**The density, mean nearest-neighbour distance and density of states near the Fermi level of elemental crystals**

The table collects calculated density, mean nearest-neighbour distance and density of states near the Fermi level for 10 elemental crystals. The method was revPBE, and the program SIESTA.

```json
[
  {"crystal": "Au (bcc)", "density (g/cm³)": 17.589, "mean nearest-neighbour distance (Å)": 2.89, "DOS within 0.2 eV of the Fermi level (states/eV per atom)": 0.289},
  {"crystal": "Hf (hcp)", "density (g/cm³)": 12.984, "mean nearest-neighbour distance (Å)": 3.15, "DOS within 0.2 eV of the Fermi level (states/eV per atom)": 0.778},
  {"crystal": "Ru (hcp)", "density (g/cm³)": 12.052, "mean nearest-neighbour distance (Å)": 2.67, "DOS within 0.2 eV of the Fermi level (states/eV per atom)": 0.830},
  {"crystal": "Rh (hcp)", "density (g/cm³)": 11.915, "mean nearest-neighbour distance (Å)": 2.71, "DOS within 0.2 eV of the Fermi level (states/eV per atom)": 1.820},
  {"crystal": "Ni (hcp)", "density (g/cm³)": 8.856, "mean nearest-neighbour distance (Å)": 2.49, "DOS within 0.2 eV of the Fermi level (states/eV per atom)": 2.074},
  {"crystal": "Cu (hcp)", "density (g/cm³)": 8.616, "mean nearest-neighbour distance (Å)": 2.59, "DOS within 0.2 eV of the Fermi level (states/eV per atom)": 0.328},
  {"crystal": "Sn (Ia-3)", "density (g/cm³)": 5.696, "mean nearest-neighbour distance (Å)": 2.91, "DOS within 0.2 eV of the Fermi level (states/eV per atom)": 0.289},
  {"crystal": "Ge (Ia-3)", "density (g/cm³)": 5.176, "mean nearest-neighbour distance (Å)": 2.52, "DOS within 0.2 eV of the Fermi level (states/eV per atom)": 0.192},
  {"crystal": "Ti (hcp)", "density (g/cm³)": 4.480, "mean nearest-neighbour distance (Å)": 2.90, "DOS within 0.2 eV of the Fermi level (states/eV per atom)": 1.098},
  {"crystal": "Ba (fcc)", "density (g/cm³)": 4.057, "mean nearest-neighbour distance (Å)": 4.30, "DOS within 0.2 eV of the Fermi level (states/eV per atom)": 1.234}
]
```

The highest density of states near the Fermi level in the table belongs to Ni, at 2.074 states/eV per atom, and the lowest to Ge, at 0.192 states/eV per atom. Knowing the density of states near the Fermi level of a crystal in this table tells us little about its density.